# Computed density of states near the Fermi level and mean nearest-neighbour distance of films with (10-10) faces

We compute the density of states near the Fermi level and mean nearest-neighbour distance of 15 films with (10-10) faces with LDA, using VASP, and collect the results in the table.

```
crystal            crystal structure                    film  DOS within 0.2 eV of the Fermi level (states/eV per atom)  mean nearest-neighbour distance (Å)
TiMoN2(10-10)                  P-3m1                   9.8 Å                                                      0.443                                2.066
Ru3Mo(10-10)                       –  9 Å, Mo at the surface                                                      1.058                                2.605
SmTe(10-10)                NiAs type                   7.6 Å                                                      5.175                                3.109
Ag2F(10-10)                CdI2 type                  10.0 Å                                                      0.109                                2.323
PdSb(10-10)                NiAs type                  14.1 Å                                                      0.534                                2.681
TiO(10-10)                     P-62m                   7.1 Å                                                      0.725                                1.990
NiCu(10-10)                     R-3m                   5.6 Å                                                      1.299                                2.382
InNi(10-10)                   P6/mmm                  10.4 Å                                                      0.705                                2.507
W3Mo3Ge4P2(10-10)                  –   8 Å, P at the surface                                                      0.799                                2.471
Mg2Sn(10-10)                   P-62m                  19.4 Å                                                      0.439                                3.047
CoAgSb2(10-10)                 P-3m1                  13.9 Å                                                      0.616                                2.551
MoP(10-10)                         –   8 Å, P at the surface                                                      0.662                                2.363
CoPd(10-10)                    P-3m1                   9.1 Å                                                      1.115                                2.430
NiPd(10-10)                        –  9 Å, Ni at the surface                                                      1.940                                2.462
Al5W(10-10)                   P6_322                  12.6 Å                                                      0.346                                2.661
```

SmTe(10-10) shows the largest mean nearest-neighbour distance in the table (3.109 Å), while TiO(10-10) shows the smallest (1.990 Å). Across the table, the mean nearest-neighbour distance gives no clear guide to the density of states near the Fermi level.